# Mean nearest-neighbour distance and formation energy of crystals of space group P-3m1

Calculations with PET-OMAD-S in UPET 0.3.1 supplied the mean nearest-neighbour distance and formation energy shown for the 10 crystals of space group P-3m1 in this table.

```
crystal   mean nearest-neighbour distance (Å)  formation energy (eV/atom)
Cs2RbCl3                                 3.44                      -1.972
ScGaN2                                   2.17                      -1.116
ZrTa2C3                                  2.24                      -0.829
ZrCu2P2                                  2.35                      -0.731
CsAu3S2                                  2.55                      -0.447
LiSbTe2                                  2.99                      -0.430
Al2CuPd                                  2.50                      -0.311
CaAl2C2                                  2.18                      -0.246
SrAl2C2                                  2.23                      -0.123
BaAl2C2                                  2.28                       0.014
```

Of the crystals in the table, BaAl2C2 has the highest formation energy, at 0.014 eV/atom, and Cs2RbCl3 has the lowest, at -1.972 eV/atom. Plotted against each other, the mean nearest-neighbour distance and the formation energy of these crystals scatter without a clear trend.